### On the lattice parameter b and band gap on the k-point mesh of crystals of space group C222 that contain oxygen

For 11 crystals of space group C222 that contain oxygen, the lattice parameter b and band gap on the k-point mesh were computed with VASP 6.6.1 using PBE+U. The values are collected in the table below. A gap below 0.1 eV counts as zero.

| crystal | b (Å) | gap on the k-point mesh (eV) |
|---|---|---|
| Mn8Cd3CoO16 | 8.39 | 1.23 |
| MnZn3Cr8O16 | 8.52 | 2.72 |
| Mg2ZnFe9O16 | 8.57 | 1.79 |
| Mn3ZnCr8O16 | 8.58 | 2.74 |
| Mn7Cr4CoO16 | 8.95 | 1.24 |
| LiNiGe2O6 | 9.65 | 1.71 |
| FeCuGe2O6 | 9.82 | 0.49 |
| FeAgGe2O6 | 9.98 | 1.71 |
| GdY3V4O16 | 10.22 | 2.98 |
| LiMnGe2O6 | 10.58 | 1.86 |
| Fe3CoSb8O16 | 12.37 | 1.92 |

Ordering the crystals by lattice parameter b does not bring any clear order into their values of band gap on the k-point mesh. Averaged over the 3 crystals that contain zinc, the lattice parameter b is 8.56 Å, whereas the others average 10.00 Å.